This table collects calculated defect formation energy and maximum gap near the Fermi level for 10 point defects in crystals that contain iodine. All values come from r2SCAN calculations carried out in VASP.

```
crystal,crystal structure,defect,defect formation energy (eV),max. gap near the Fermi level (eV)
BaIF,P4/nmm,"F interstitial, cell of 25 atoms",-1.200,3.81
CaI2,Pnnm,"Ca interstitial, cell of 25 atoms",1.462,3.92
Rb2IBrO6,R3m,"O interstitial, cell of 31 atoms",1.682,1.75
CsIO3,R3m,"O vacancy, cell of 34 atoms",1.929,2.15
BiSI,Pnma,"I vacancy, cell of 23 atoms",2.224,1.48
CuI,zinc blende,"I interstitial, cell of 33 atoms",2.463,1.58
Cu4I3Cl,P-43m,"I vacancy, cell of 31 atoms",2.788,0.29
CsGeI3,R3m,"Cs vacancy, cell of 44 atoms",4.050,1.25
Y3C2I,P-3m1,"Y vacancy (6-fold site), cell of 23 atoms",7.678,0.38
LaSc2S4I,P4/mmm,"Sc vacancy, cell of 31 atoms",8.236,1.54
```

At one end of the range stands the Ca interstitial in CaI2, with a maximum gap near the Fermi level of 3.92 eV. At the other stands the I vacancy in Cu4I3Cl, with 0.29 eV. The maximum gap near the Fermi level and the defect formation energy broadly move in opposite directions: where the former is larger, the latter is usually lower. One exception is the Sc vacancy in LaSc2S4I: its maximum gap near the Fermi level of 1.54 eV is larger than the 0.29 eV of the I vacancy in Cu4I3Cl, but its defect formation energy, 8.236 eV, is higher than that of the I vacancy in Cu4I3Cl, 2.788 eV.

All defects are taken as neutral, with energies referred to exchange of atoms with the pure elements.